For 9 films with (11-20) faces, the table reports density of states near the Fermi level and work function as obtained from calculations with PBE. These calculations were carried out in GPAW. The crystal structures were relaxed beforehand with PBEsol.

| crystal | crystal structure | film | DOS within 0.2 eV of the Fermi level (states/eV per atom) | work function (eV) |
|---|---|---|---|---|
| B3PN2(11-20) | P3m1 | 4.1 Å | 0.1 | 5.113 |
| CdGeAsP(11-20) | R3m | 6.2 Å | 0.3 | 5.028 |
| Si3C(11-20) | R3m | 16.5 Å | 0.2 | 4.578 |
| NaSnS2(11-20) | R-3m | 5.8 Å | 0.3 | 4.521 |
| AlAg(11-20) | WC type | 8.8 Å | 0.4 | 4.112 |
| V2CO(11-20) | R-3m | 4.4 Å | 0.8 | 3.968 |
| HfSn(11-20) | R-3m | 8.0 Å | 0.5 | 3.640 |
| TaNbC(11-20) | P3m1 | 7.8 Å | 0.6 | 3.497 |
| FeCo(11-20) | WC type | 6.1 Å | 1.1 | 3.282 |

Where the density of states near the Fermi level is higher, the work function is usually smaller. The trend does not hold for CdGeAsP(11-20) relative to Si3C(11-20). The density of states near the Fermi level is higher for CdGeAsP(11-20) (0.3 states/eV per atom) than for Si3C(11-20) (0.2 states/eV per atom). The work function of CdGeAsP(11-20) (5.028 eV) is nonetheless larger than that of Si3C(11-20) (4.578 eV).